Here we look at 7 crystals that contain magnesium. Their band gaps were calculated with HSE06@PBE, using GPAW 26.7.0, and are given in the table. The structures we used were relaxed beforehand with a different method, PBE. The mean atomic mass in the table is not a calculated result, since it follows directly from the formula.

| crystal | structure | mean atomic mass (u) | band gap (eV) |
|---|---|---|---|
| MgZnCd2Te4 | Cm | 103 | 1.728 |
| Mg3Zn2CdSe6 | P3m1 | 66 | 2.053 |
| Mg3Cd3Se2S4 | P3m1 | 58 | 2.062 |
| Mg3Zn2CdO6 | P3m1 | 34 | 2.152 |
| Mg3GeO4 | Cmmm | 26 | 2.784 |
| Mg3Zn2CdS6 | P3m1 | 42 | 2.866 |
| MgZn3S4 | P-43m | 44 | 3.364 |

Crystals with a higher mean atomic mass mostly have a smaller band gap. This does not hold for MgZn3S4 and Mg3Zn2CdO6, though: the mean atomic mass of MgZn3S4 is higher (44 u compared with 34 u), yet its band gap is larger than that of Mg3Zn2CdO6 (3.364 eV compared with 2.152 eV).

One limitation is that calculations like this say nothing about whether each crystal can be made. Some are so far only on paper.